### Poisson's ratio, elastic constant C13, Debye temperature and elastic constant C11 across crystals of space group P3m1

The table below lists Poisson's ratio, elastic constant C13, Debye temperature and elastic constant C11 for 10 crystals of space group P3m1. These are calculated values, obtained with PET-OMat-S using UPET.

```
crystal,Poisson's ratio,C13 (GPa),elastic Debye temperature (K),C11 (GPa)
Ti3Al2Mo3C4,0.2355,126.2,628,311
CoNiRu2,0.2833,132.7,473,408
Hg8Te3Se4S,0.3467,25.9,139,56
Mg4SiGeO8,0.2737,55.8,603,152
MgZnCd2S4,0.3413,38.7,263,82
Hf2NbCN2,0.2586,176.2,515,435
WMoC,0.2858,198.6,470,465
EuGeN2,0.4260,82.5,189,98
In6SbP5,0.2842,29.3,256,87
Al4GaBN6,0.3384,99.6,681,287
```

On the whole, the elastic constant C11 rises along with the elastic constant C13: where the elastic constant C13 is higher, the elastic constant C11 is usually higher too. MgZnCd2S4 and In6SbP5 are a case where the trend breaks. Although MgZnCd2S4 has the higher elastic constant C13, at 38.7 GPa versus 29.3 GPa, its elastic constant C11 is lower, at 82 GPa versus 87 GPa. Splitting the table helps here: the 3 crystals that contain carbon average 167.0 GPa in elastic constant C13, the others 66.4 GPa. Of all the entries, WMoC comes out with the highest elastic constant C13 (198.6 GPa) and Hg8Te3Se4S with the lowest (25.9 GPa).